Crystals of space group I-4, computed elastic constant C44, density and elastic constant C12

Calculations with PET-MAD-S 1.6 in UPET were carried out for 9 crystals of space group I-4. The table gives the resulting elastic constant C44, density and elastic constant C12.

```json
[
  {"crystal": "AlInAg2Te4", "C44 (GPa)": 19.7, "density (g/cm³)": 5.572, "C12 (GPa)": 38.2},
  {"crystal": "SiGe5N8", "C44 (GPa)": 171.1, "density (g/cm³)": 5.462, "C12 (GPa)": 175.3},
  {"crystal": "ZnBeSn2As4", "C44 (GPa)": 49.0, "density (g/cm³)": 5.344, "C12 (GPa)": 42.5},
  {"crystal": "MgCu2SnTe4", "C44 (GPa)": 25.4, "density (g/cm³)": 5.399, "C12 (GPa)": 38.8},
  {"crystal": "LiAl2AgTe4", "C44 (GPa)": 22.5, "density (g/cm³)": 4.662, "C12 (GPa)": 28.8},
  {"crystal": "TlCuSn2P4", "C44 (GPa)": 46.4, "density (g/cm³)": 5.483, "C12 (GPa)": 54.5},
  {"crystal": "AlGa4Bi5", "C44 (GPa)": 31.3, "density (g/cm³)": 6.968, "C12 (GPa)": 25.5},
  {"crystal": "InCuSn2P4", "C44 (GPa)": 45.7, "density (g/cm³)": 4.778, "C12 (GPa)": 54.5},
  {"crystal": "ZrSi4C5", "C44 (GPa)": 134.9, "density (g/cm³)": 3.849, "C12 (GPa)": 127.8}
]
```

There is a general tendency for the elastic constant C44 to be higher in crystals whose elastic constant C12 is higher. AlInAg2Te4 and AlGa4Bi5 run against this tendency. AlInAg2Te4 has the higher elastic constant C12 of the two (38.2 GPa against 25.5 GPa), yet its elastic constant C44 is lower (19.7 GPa against 31.3 GPa). For the 3 entries that contain aluminium, the elastic constant C12 averages 30.8 GPa. The remaining entries average 82.2 GPa.